For 14 point defects in crystals that contain silicon, we calculated the maximum atomic spin moment and maximum gap near the Fermi level with LDA, using SIESTA, and the results are collected in the table below. Before these calculations, the structures had been relaxed with PBEsol.

| crystal | crystal structure | defect | max. spin moment of an atom (μB) | max. gap near the Fermi level (eV) |
|---|---|---|---|---|
| MgSiO3 | C2/c | 8.33% N | 0.82 | 3.0 |
| TiSiO4 | C2 | 4.17% N | 0.69 | 2.7 |
| Zr2SiGeO8 | I-4 | Ta-doped, cell of 24 atoms | 0.66 | 3.4 |
| Si4SnC5 | I-4 | Si vacancy, cell of 29 atoms | 0.52 | 0.7 |
| Si2GeSnO8 | Immm | Ta-doped, cell of 48 atoms | 0.52 | 2.2 |
| Si2GeN4 | P2_1/m | C-doped, cell of 28 atoms | 0.51 | 2.5 |
| Si3N4 | I-43d | C-doped, cell of 28 atoms | 0.48 | 2.4 |
| SiO2 | C2 | 25% Sb | 0.40 | 3.5 |
| HfSi5N8 | I-4 | N interstitial, cell of 29 atoms | 0.34 | 1.9 |
| HfSiO4 | I4_1/amd | Au-doped, cell of 48 atoms | 0.30 | 3.7 |
| SnSiO4 | I-4 | Ag-doped, cell of 30 atoms | 0.18 | 1.7 |
| Si2SnO6 | C2 | Bi-doped, cell of 36 atoms | 0.18 | 2.2 |
| CdSi2SnO7 | C2 | In-doped, cell of 33 atoms | 0.17 | 2.3 |
| Zn2SiO4 | I-42d | Ga-doped, cell of 28 atoms | 0.14 | 2.6 |

The values of the maximum atomic spin moment span from 0.14 μB, found for Ga-doped Zn2SiO4, to 0.82 μB, found for MgSiO3 with 8.33% N. The data give no clear sign that the maximum gap near the Fermi level depends on the maximum atomic spin moment in this set. With an almost equal maximum atomic spin moment, 0.52 μB for the Si vacancy in Si4SnC5 and 0.51 μB for C-doped Si2GeN4, the two crystals still differ clearly in their maximum gap near the Fermi level: 0.7 eV against 2.5 eV.